**Calculated minimum direct gaps for crystals that contain tantalum**

For 7 crystals that contain tantalum I calculated the minimum direct gaps with LDA, using GPAW 26.7.0. The results are in the table below. All structures come from an earlier relaxation with PBE+D3(BJ). I took the mean atomic mass straight from the formula, not from the calculations.

| crystal | minimum direct gap (eV) | mean atomic mass (u) |
|---|---|---|
| KYTaInO6 (P4mm) | 2.59 | 52 |
| ScTaCl8 (P2) | 2.05 | 51 |
| YTaBr2Cl6 (P1) | 1.63 | 64 |
| TaBiC2 (R3m) | 1.12 | 103 |
| Ta2PtP3F3 (Cm) | 0.64 | 79 |
| TaBiBr8 (P2/m) | 0.58 | 103 |
| TaPBr8 (P2/m) | 0.40 | 85 |

Of all entries, KYTaInO6 has the largest minimum direct gap, at 2.59 eV, and TaPBr8 has the smallest, at 0.40 eV. On the whole, mean atomic mass falls as minimum direct gap rises in this table, with some exceptions. TaBiC2 does not fit the trend. Compared with TaPBr8, its minimum direct gap is larger (1.12 eV against 0.40 eV), while its mean atomic mass is higher (103 u against 85 u). For the crystals that contain bromine, 3 in all, the minimum direct gap averages 0.87 eV. For the remaining ones it averages 1.60 eV.